Transverse speed of sound and Poisson's ratio of crystals that contain silicon

The calculations used SevenNet-l3i5 in SevenNet 0.13.0 and cover 17 crystals that contain silicon. For each, the table gives the transverse speed of sound and Poisson's ratio.

| crystal | structure | transverse speed of sound (km/s) | Poisson's ratio |
|---|---|---|---|
| ScAlSi2O7 | C2 | 4.64 | 0.31 |
| Ti6VSiC4 | P-6m2 | 4.14 | 0.30 |
| Si16Ge3C | P1 | 3.91 | 0.28 |
| Si3Ge | P-4m2 | 3.79 | 0.28 |
| HfTa4NbSi12 | I222 | 3.22 | 0.30 |
| Ti2Ta5SiC6 | R3m | 3.21 | 0.30 |
| TaW3Si6Ge2 | C2/m | 3.01 | 0.31 |
| HfNbCo4Mo2Si4 | Pm | 3.00 | 0.34 |
| CsAlSiO4 | Pnc2 | 2.93 | 0.27 |
| CoNiMoSi6 | I4mm | 2.87 | 0.39 |
| TiV3CoPd3Si4 | Pm | 2.86 | 0.36 |
| Zr3SiC4 | P-43m | 2.82 | 0.38 |
| HfCoSi2 | Pmma | 2.78 | 0.32 |
| Ni6Ir2Si7Ge | Pm | 2.51 | 0.37 |
| Fe6SiSn | R-3m | 2.32 | 0.37 |
| Mg14SiAs | Amm2 | 1.94 | 0.39 |
| Ag2SiSe3 | Cmc2_1 | 1.39 | 0.39 |

ScAlSi2O7 shows the highest transverse speed of sound, 4.64 km/s. At the other end, Ag2SiSe3 has the lowest transverse speed of sound, 1.39 km/s. On the whole, the transverse speed of sound and the Poisson's ratio move in opposite directions, with a higher transverse speed of sound mostly matching a lower Poisson's ratio. A departure from this pattern appears for ScAlSi2O7 and CsAlSiO4. The transverse speed of sound is higher for ScAlSi2O7 (4.64 km/s) than for CsAlSiO4 (2.93 km/s), yet the Poisson's ratio is higher for ScAlSi2O7 (0.31) than for CsAlSiO4 (0.27).